**Log entry: substitution energy and change in volume per atom of zinc-doped crystals**

Table of substitution energy and change in volume per atom for 11 zinc-doped crystals. The calculations were done in the unnamed code with r2SCAN+rVV10.

```
crystal     crystal structure                      defect  substitution energy (eV)  change in volume (%)
SiC                      P3m1  Zn-doped, cell of 40 atoms                     4.423                 1.062
GaCuHg2Se4                I-4  Zn-doped, cell of 40 atoms                     0.396                -0.295
BN                zinc blende  Zn-doped, cell of 54 atoms                     7.304                 3.025
CdGeAs2                 I-42d  Zn-doped, cell of 40 atoms                    -0.209                -1.085
Ge                   P4_32_12  Zn-doped, cell of 48 atoms                     1.393                 0.075
SrCuAs               P6_3/mmc  Zn-doped, cell of 24 atoms                     0.485                 0.961
AlAgO2                 Pna2_1  Zn-doped, cell of 32 atoms                     6.019                 0.649
GeSb2Te4                  R3m  Zn-doped, cell of 28 atoms                    -0.592                 0.181
Hg3TeS2                  P3m1  Zn-doped, cell of 24 atoms                    -0.987                -2.095
GeO2                   P3_121  Zn-doped, cell of 27 atoms                     5.614                 0.524
NiCu                   P4/mmm  Zn-doped, cell of 32 atoms                    -0.667                 0.407
```

Zn-doped BN comes out with the largest change in volume per atom, 3.025 %. The smallest change in volume per atom belongs to Zn-doped Hg3TeS2, at -2.095 %. On the whole, crystals with a larger change in volume per atom also have a higher substitution energy, though not every pair follows this. Zn-doped NiCu and Zn-doped GaCuHg2Se4 don't fit this. The change in volume per atom of Zn-doped NiCu is larger (0.407 % vs. -0.295 %), but its substitution energy of -0.667 eV is lower than the 0.396 eV of Zn-doped GaCuHg2Se4.

The defects are neutral, and their energies are for atoms exchanged with the pure elements.